Calculated values, MACE-MPA-0 in MACE: minimum optical phonon frequency and mean nearest-neighbour distance for 13 crystals of four elements, one row per crystal.

| crystal | structure | min. optical phonon at Γ (cm⁻¹) | mean nearest-neighbour distance (Å) |
|---|---|---|---|
| In2Ag4SnSb | Pmm2 | 16 | 2.946 |
| CuGeBiSe | R3m | 36 | 2.532 |
| CaNiAuP2 | I-4m2 | 13 | 2.518 |
| MgAgHBr2 | Pmmm | -39 | 2.475 |
| Ag2WSnS6 | R3 | 29 | 2.439 |
| BaZr2PbO6 | Amm2 | -37 | 2.192 |
| HfGe2SnO6 | I4/m | -244 | 2.137 |
| Si3Ge2PbC2 | Cm | 41 | 2.134 |
| Al2GaAsN2 | P2_1 | 110 | 2.024 |
| HfTi2RuO8 | C2/m | -134 | 1.989 |
| Ti2TaNbO8 | C222 | 44 | 1.988 |
| Hf2TiVO8 | Cmm2 | -154 | 1.980 |
| Y2WSiO8 | I-4 | -32 | 1.852 |

Of all rows, Al2GaAsN2 shows the highest minimum optical phonon frequency, at 110 cm⁻¹. The lowest minimum optical phonon frequency belongs to HfGe2SnO6, at -244 cm⁻¹. I checked whether the minimum optical phonon frequency tracks the mean nearest-neighbour distance, and in this set it does not in any clear way. I split the table: the 3 crystals that contain hafnium average -177 cm⁻¹ in minimum optical phonon frequency, the remaining ones 18 cm⁻¹.

I have written imaginary phonon frequencies as negative values in the table. A structure with any of them is not stable in this form.